### Calculated elastic constant C12 and lattice parameter c for crystals of space group P4/mmm

Below you'll find elastic constant C12 and lattice parameter c for 6 crystals of space group P4/mmm. These are calculated values. I used VASP 6.6.1 with rVV10.

```
crystal,C12 (GPa),c (Å)
Mg3BN3,16,7.92
GeSnTe2,44,6.31
GeSnSe2,50,5.95
CdPbS2,55,5.80
GeSnS2,58,5.72
CdSnS2,55,5.71
```

GeSnS2 has the highest elastic constant C12, at 58 GPa. Mg3BN3 has the lowest, at 16 GPa. Crystals with a larger lattice parameter c mostly have a lower elastic constant C12. It's a tendency, not a rule. Compare GeSnS2 with CdSnS2. GeSnS2 has a larger lattice parameter c (5.72 Å against 5.71 Å). Its elastic constant C12, though, is higher: 58 GPa against 55 GPa.